The volume per atom, density and band gap shown here for 10 crystals that contain gallium were obtained by calculation, with HSE06 as the method and the unnamed code as the program. The mean atomic mass in the table is taken from the formula rather than from the calculations.

| crystal | mean atomic mass (u) | volume per atom (Å³) | density (g/cm³) | band gap (eV) |
|---|---|---|---|---|
| ScGaB2O6 (R-3) | 23.23 | 9.279 | 4.2 | 6.51 |
| InGaZnO4 (R3m) | 44.85 | 11.655 | 6.4 | 3.04 |
| Ga3AsN2 (I-4m2) | 52.02 | 14.567 | 5.9 | 0.00 |
| MnGa4 (Im-3m) | 66.77 | 17.421 | 6.4 | 0.00 |
| Ga7In (I4/mmm) | 75.36 | 19.619 | 6.4 | 0.00 |
| GaIn (Cmmm) | 92.27 | 22.639 | 6.8 | 0.00 |
| Ga3In5 (Fmmm) | 97.91 | 23.740 | 6.8 | 0.00 |
| Ga2BiSb (P-4m2) | 117.55 | 30.445 | 6.4 | 0.00 |
| Ga4Bi3Sb (P-43m) | 128.45 | 31.238 | 6.8 | 0.00 |
| GaBi (zinc blende) | 139.35 | 32.064 | 7.2 | 0.00 |

Sorting the crystals by volume per atom gives exactly the same order as sorting them by mean atomic mass, with no exception. The volume per atom spans from 9.279 Å³ for ScGaB2O6 up to 32.064 Å³ for GaBi.